The following 10 crystals that contain selenium are listed with their band gaps, as calculated in VASP with SCAN. Before these calculations, all structures had been relaxed with rev-vdW-DF2. Unlike the other values, the mean atomic mass is not computed. It is derived from the formula.

\begin{tabular}{lrr}
\hline
crystal & band gap (eV) & mean atomic mass (u) \\
\hline
GeSe (rock salt) & 0.000 & 76 \\
CrSeS (P3m1) & 0.000 & 54 \\
Al4Se3 (R-3m) & 0.000 & 49 \\
Hf3Te2Se4 (P-3m1) & 0.000 & 123 \\
Pt3Te2Se4 (P-3m1) & 0.000 & 128 \\
Bi2Te2Se (R-3m) & 0.157 & 150 \\
W3MoTe4Se4 (P3m1) & 0.166 & 123 \\
Sn6SeO5 (Amm2) & 0.458 & 73 \\
Ge2SeS (Pmn2\_1) & 0.914 & 64 \\
WSe2 (R3m) & 1.162 & 114 \\
\hline
\end{tabular}

No clear connection between band gap and mean atomic mass is apparent here.